In this example we look at 10 films with (010) faces. For each of them the table gives the minimum direct gap and electron affinity, all calculated with LDA using Quantum ESPRESSO.

| crystal | crystal structure | film | minimum direct gap (eV) | electron affinity (eV) |
|---|---|---|---|---|
| ZrO2(010) | P2_1/c | 5.2 Å | 2.20 | 1.84 |
| Pb2SeS(010) | C2/m | 4.2 Å | 1.60 | 3.47 |
| Mg2CdHg2Te3S2(010) | Cm | 6.5 Å | 1.59 | 4.12 |
| Ga2In3As2P3(010) | Imm2 | 8.1 Å | 0.99 | 4.29 |
| Zn3Hg2Te4Se(010) | Imm2 | 6.5 Å | 0.72 | 4.30 |
| Al2Ga2InAs5(010) | Imm2 | 8.1 Å | 1.11 | 4.33 |
| Sc2GeTe3Se(010) | Imm2 | 8.6 Å | 0.64 | 4.42 |
| TiZnMoO6(010) | Cm | 7.3 Å | 2.57 | 4.53 |
| HfSiO4(010) | Cmmm | 12.9 Å | 1.60 | 5.93 |
| TiSiO4(010) | Cmmm | 12.5 Å | 1.04 | 6.91 |

Knowing the electron affinity of a crystal in this table does not tell us much about its minimum direct gap, since the two show no clear relation here. If we sort the table by electron affinity, TiSiO4(010) comes out on top with 6.91 eV, and ZrO2(010) sits at the bottom with 1.84 eV.